# Table: Poisson's ratio and Debye temperature of crystals of three elements

We look at 10 crystals of three elements. Their Poisson's ratio and Debye temperature were calculated with PET-MAD-S 1.6. The code was UPET. The mean atomic mass does not depend on the method. It follows from the formula.

| crystal | Poisson's ratio | elastic Debye temperature (K) | mean atomic mass (u) |
|---|---|---|---|
| Si7PbC8 (P3m1) | 0.19 | 822.17 | 31 |
| MgSiO3 (R-3c) | 0.27 | 669.48 | 20 |
| Zr2Nb3N5 (R-3m) | 0.32 | 518.10 | 53 |
| TiTaS2 (Imm2) | 0.26 | 447.67 | 73 |
| ScAlP2 (P3m1) | 0.39 | 315.34 | 33 |
| Al4Sb3As (Amm2) | 0.27 | 291.40 | 69 |
| Mg3SbAs (C2/m) | 0.32 | 265.50 | 54 |
| Ti2AlPt (P3m1) | 0.39 | 253.65 | 79 |
| AgGaS2 (I-42d) | 0.36 | 248.09 | 60 |
| RbAgS (P4/nmm) | 0.29 | 191.08 | 75 |

The highest Debye temperature in the table belongs to Si7PbC8. The lowest belongs to RbAgS. Crystals with a higher Debye temperature mostly have a lower mean atomic mass. Compare TiTaS2 with Mg3SbAs. TiTaS2 has the higher Debye temperature: 447.67 K against 265.50 K. Its mean atomic mass is higher, though: 73 u against 54 u.